Below are 17 films with (100) faces with their electron affinity, ionisation energy and band gap. All values were calculated with r2SCAN in the unnamed code.

| crystal | crystal structure | film | electron affinity (eV) | ionisation energy (eV) | band gap (eV) |
|---|---|---|---|---|---|
| Sc3GaN4(100) | I4/mmm | 4.5 Å | 2.17 | 3.8 | 1.67 |
| ThSeO(100) | P4/nmm | 10.0 Å | 2.67 | 4.5 | 1.83 |
| PaSb2(100) | P4/nmm | 8.6 Å | 4.30 | 4.5 | 0.24 |
| Al2GaInN4(100) | I-4 | 9.0 Å | 4.31 | 5.0 | 0.73 |
| HfSi4C5(100) | I-4 | 7.1 Å | 5.09 | 5.2 | 0.15 |
| AlGa2As3(100) | Imm2 | 6.0 Å | 4.82 | 5.4 | 0.58 |
| Cd3Hg2SeS4(100) | I-4m2 | 6.3 Å | 4.32 | 5.6 | 1.32 |
| ZnHg2TeS2(100) | Imm2 | 8.6 Å | 4.27 | 5.8 | 1.48 |
| Al2In2S5O(100) | C2 | 4.5 Å | 4.92 | 6.0 | 1.09 |
| ZrO2(100) | P4_2/nmc | 10.8 Å | 2.06 | 6.1 | 4.02 |
| LiSiNO(100) | Pca2_1 | 7.9 Å | 2.11 | 6.2 | 4.09 |
| SrBiIO2(100) | Cmcm | 5.9 Å | 3.42 | 6.6 | 3.14 |
| BAsO4(100) | I-4 | 4.6 Å | 3.37 | 6.8 | 3.41 |
| YTaO4(100) | P2_1 | 15.3 Å | 3.62 | 7.0 | 3.41 |
| ZrHfO4(100) | P2_1 | 10.2 Å | 3.50 | 7.5 | 4.04 |
| CO2(100) | P4_12_12 | 4.0 Å | 2.94 | 8.3 | 5.38 |
| KAlF4(100) | – | 7 Å, F at the surface | 2.03 | 9.5 | 7.47 |

- The table suggests that the electron affinity tends to be smaller in crystals whose band gap is larger, at least as a rule.
- The trend breaks down for ZrHfO4(100) and Sc3GaN4(100). Although ZrHfO4(100) has the larger band gap of the two (4.04 eV and 1.67 eV), its electron affinity is larger than that of Sc3GaN4(100) (3.50 eV and 2.17 eV).
- With a band gap of 4.02 eV, ZrO2(100) is very close to ZrHfO4(100) at 4.04 eV. Their electron affinity is another matter, at 2.06 eV and 3.50 eV respectively.